### Boron-doped crystals that contain carbon: substitution energy, density of states near the Fermi level and change in volume per atom

Here are 9 boron-doped crystals that contain carbon, with their substitution energy, density of states near the Fermi level and change in volume per atom as calculated with PBEsol using VASP.

| crystal | crystal structure | defect | substitution energy (eV) | DOS within 0.4 eV of the Fermi level (states/eV per atom) | change in volume (%) |
|---|---|---|---|---|---|
| SiC | Pmm2 | B-doped, cell of 48 atoms | −1.87 | 0.13 | 0.56 |
| Si2GeC | P3m1 | B-doped, cell of 36 atoms | −1.44 | 0.20 | 0.78 |
| Hf2SiC | Imm2 | B-doped, cell of 32 atoms | −0.49 | 0.65 | 0.78 |
| Nb2PC | P6_3/mmc | B-doped, cell of 32 atoms | −0.19 | 0.33 | 0.42 |
| CdSiTeC | P3m1 | B-doped, cell of 36 atoms | 0.17 | 0.23 | −1.37 |
| TaNb5C6 | R32 | B-doped, cell of 24 atoms | 0.54 | 0.42 | 0.80 |
| Zr2HfCN2 | P-3m1 | B-doped, cell of 24 atoms | 0.95 | 0.27 | 0.98 |
| Hf2HC | R-3m | B-doped, cell of 28 atoms | 0.97 | 0.45 | 1.06 |
| VSi3C4 | P3m1 | B-doped, cell of 32 atoms | 1.27 | 0.27 | 1.00 |

B-doped Hf2HC tops the list for change in volume per atom with 1.06 %, while B-doped CdSiTeC comes last with −1.37 %. As a rule, change in volume per atom and substitution energy rise together in this table. B-doped Si2GeC and B-doped CdSiTeC go against this tendency. B-doped Si2GeC has the larger change in volume per atom (0.78 % against −1.37 %), yet its substitution energy is lower than that of B-doped CdSiTeC: −1.44 eV compared with 0.17 eV.